**Calculated effective hole mass and band gap of crystals of four elements**

Calculations with r2SCAN+D3(BJ)-ATM in the unnamed code provided the effective hole mass and band gap of 8 crystals of four elements, which are listed in the table below. Before these calculations, all structures were relaxed with PBEsol.

| crystal | hole mass (mₑ) | band gap (eV) |
|---|---|---|
| MgZnHgTe3 (C222_1) | 0.326 | 1.4 |
| MgZnHgTe3 (C222) | 0.258 | 1.2 |
| LaScTa2O8 (Cm) | 4.199 | 3.9 |
| SrCaAsI (Pmm2) | 0.896 | 1.1 |
| LaScNb2O8 (Cm) | 3.591 | 3.4 |
| ZrHf2Si3N8 (P1) | 1.615 | 3.1 |
| NaLiGa2Se4 (C222_1) | 0.647 | 2.5 |
| AlGa2In2As5 (R3m) | 0.106 | 0.4 |

For most pairs of crystals, the one with the larger effective hole mass also has the larger band gap. One counterexample is SrCaAsI, whose effective hole mass of 0.896 mₑ is larger than that of MgZnHgTe3 (C222_1) (0.326 mₑ). Its band gap of 1.1 eV is nevertheless smaller than the 1.4 eV found for MgZnHgTe3 (C222_1). With 4.199 mₑ, the effective hole mass of LaScTa2O8 is the largest in the table. That of AlGa2In2As5, 0.106 mₑ, is the smallest.